The table lists the minimum direct gaps of 13 crystals of space group Cmmm, calculated with PBEsol in FLEUR MaX-R8.1. Structure relaxation had been done earlier with r2SCAN. The mean atomic mass column followed directly from each formula and was not calculated.

| crystal | minimum direct gap (eV) | mean atomic mass (u) |
|---|---|---|
| BaSrZr2O6 | 3.337 | 50.34 |
| YTaO4 | 2.738 | 55.64 |
| Si2GeSnO8 | 2.585 | 31.29 |
| LaNbO4 | 2.392 | 49.30 |
| SrZr2SnO6 | 2.386 | 48.48 |
| LuNbO4 | 2.375 | 55.31 |
| GeSnO4 | 1.014 | 42.56 |
| Y2PF3 | 0.915 | 44.30 |
| YSc2InN4 | 0.715 | 43.71 |
| ZnPt3O6 | 0.357 | 74.66 |
| HgPt3O6 | 0.234 | 88.18 |
| VAlO4 | 0.214 | 23.65 |
| Pb4TeSe3 | 0.194 | 149.16 |

BaSrZr2O6 had the largest minimum direct gap, at 3.337 eV, and Pb4TeSe3 the smallest, at 0.194 eV. Across the entries, the mean atomic mass and the minimum direct gap varied without a clear pattern between them. Averaged over the 10 crystals that contain oxygen, the minimum direct gap was 1.763 eV, against 0.608 eV for the rest.